## Calculated electron affinity and band gap for films with (110) faces

Calculated values of the electron affinity and band gap are reported for 15 films with (110) faces. All calculations were performed with VASP at the r2SCAN+rVV10 level. The crystal structures were not relaxed in these calculations but taken from a prior relaxation with PBE.

| crystal | crystal structure | film | electron affinity (eV) | band gap (eV) |
|---|---|---|---|---|
| BP(110) | – | 11 Å, P at the surface | 5.3 | 0.50 |
| AlAs(110) | zinc blende | 12.2 Å | 4.3 | 1.33 |
| Sn2H(110) | – | 9 Å, H-capped, H at the surface | 4.1 | 0.62 |
| BSb(110) | zinc blende | 3.7 Å | 4.1 | 0.98 |
| In2Se3(110) | Imm2 | 3.9 Å | 4.0 | 2.04 |
| Sn(110) | diamond | 7.0 Å, H-capped | 3.9 | 0.95 |
| GeSn(110) | zinc blende | 6.6 Å, H-capped | 3.7 | 1.10 |
| ScN(110) | rock salt | 16.0 Å | 3.1 | 0.41 |
| YScN2(110) | P4/mmm | 11.8 Å | 3.0 | 0.45 |
| Y2Sc2InN5(110) | I4/mmm | 7.1 Å | 2.9 | 0.76 |
| RbKAu2(110) | Heusler | 14.5 Å | 2.8 | 0.79 |
| NbN(110) | I4_1md | 7.2 Å | 2.7 | 0.20 |
| BaTe(110) | rock salt | 12.5 Å | 2.5 | 1.51 |
| MgO(110) | rock salt | 9.0 Å | 2.4 | 2.51 |
| C(110) | diamond | 3.8 Å, H-capped | 0.8 | 3.17 |

Within this table, the electron affinity shows no systematic dependence on the band gap. For the 4 crystals that contain nitrogen, the band gap averages 0.46 eV, against 1.41 eV for all other entries.